**Calculated mean nearest-neighbour distance and density of crystals that contain copper**

For 9 crystals that contain copper, we collect here the mean nearest-neighbour distance and density as calculated with PBE using VASP.

```
crystal	structure	mean nearest-neighbour distance (Å)	density (g/cm³)
In2NiCuAg4	Pmm2	2.815	9.462
AlCuRu2	Pmm2	2.615	8.947
InCu	R-3m	2.799	7.965
Sc2Cu3Ru3C2	P-4m2	2.161	7.668
Nb5Cu4Si4	I4/m	2.448	7.296
LaCu2	P6/mmm	2.727	7.018
AlCuSn2O6	R3	1.998	6.207
NaGaInCuO4	P3m1	2.022	5.110
Ca2CuAsO4	P4/mmm	2.133	4.533
```

The density spans from 4.533 g/cm³ for Ca2CuAsO4 up to 9.462 g/cm³ for In2NiCuAg4. Broadly, crystals with a higher density also tend to have a larger mean nearest-neighbour distance. Still, there are departures from the trend, such as Sc2Cu3Ru3C2 and LaCu2. Here Sc2Cu3Ru3C2 has the higher density, at 7.668 g/cm³ against 7.018 g/cm³, while its mean nearest-neighbour distance is smaller, at 2.161 Å against 2.727 Å. AlCuSn2O6 and Ca2CuAsO4 also go against the tendency. With 6.207 g/cm³, AlCuSn2O6 has the higher density of the two (Ca2CuAsO4: 4.533 g/cm³), but its mean nearest-neighbour distance of 1.998 Å is smaller than the 2.133 Å found for Ca2CuAsO4. The 3 crystals that contain oxygen have a mean density of 5.283 g/cm³, compared with 8.059 g/cm³ for the rest.